Crystals of three elements: Debye temperature, longitudinal speed of sound and minimum direct gap

Calculations with PBE, performed in the unnamed code, provide the Debye temperature, longitudinal speed of sound and minimum direct gap of the 14 crystals of three elements tabulated below.

\begin{tabular}{lrrr}
\hline
crystal & elastic Debye temperature (K) & longitudinal speed of sound (km/s) & minimum direct gap (eV) \\
\hline
Zn3Te2Se (P3m1) & 230.7 & 3.82 & 0.551 \\
Sr6GaN5 (P6\_3/mcm) & 303.6 & 4.73 & 0.306 \\
NiSbO3 (R3) & 428.7 & 5.86 & 0.909 \\
OsAsP (Pmn2\_1) & 473.7 & 5.99 & 1.029 \\
Ga3In2N5 (C2) & 490.1 & 6.32 & 0.525 \\
Al2AsP (C2) & 447.6 & 6.65 & 1.505 \\
CrHO2 (Pnma) & 728.9 & 7.68 & 1.496 \\
Zr3GeO8 (P2/m) & 605.0 & 7.76 & 2.265 \\
Sc4InN5 (C2/m) & 729.1 & 8.41 & 1.371 \\
TiGeO4 (Cmmm) & 738.4 & 8.50 & 1.234 \\
NaNbO3 (cubic perovskite) & 695.6 & 8.59 & 2.414 \\
Al5InN6 (P31m) & 752.7 & 8.91 & 2.925 \\
ScAlO3 (P4/mbm) & 836.1 & 9.31 & 2.272 \\
Sc3AlN4 (R-3m) & 876.6 & 9.76 & 1.526 \\
\hline
\end{tabular}

The crystals Al5InN6 and Sr6GaN5 mark the two ends of the range in minimum direct gap, with 2.925 eV and 0.306 eV, respectively. The data suggest that longitudinal speed of sound and minimum direct gap are linked, in the sense that a larger minimum direct gap is mostly found together with a higher longitudinal speed of sound.

A counterexample is provided by TiGeO4 and Al2AsP. The former has the higher longitudinal speed of sound, 8.50 km/s as opposed to 6.65 km/s, but the smaller minimum direct gap, 1.234 eV as opposed to 1.505 eV. The comparison between Sc3AlN4 and NaNbO3 yields an additional exception, since Sc3AlN4 combines the higher longitudinal speed of sound (9.76 km/s versus 8.59 km/s) with a minimum direct gap that is smaller than that of NaNbO3 (1.526 eV versus 2.414 eV). The crystals TiGeO4 and NaNbO3 have nearly the same longitudinal speed of sound (8.50 km/s and 8.59 km/s) but clearly different values of minimum direct gap (1.234 eV and 2.414 eV).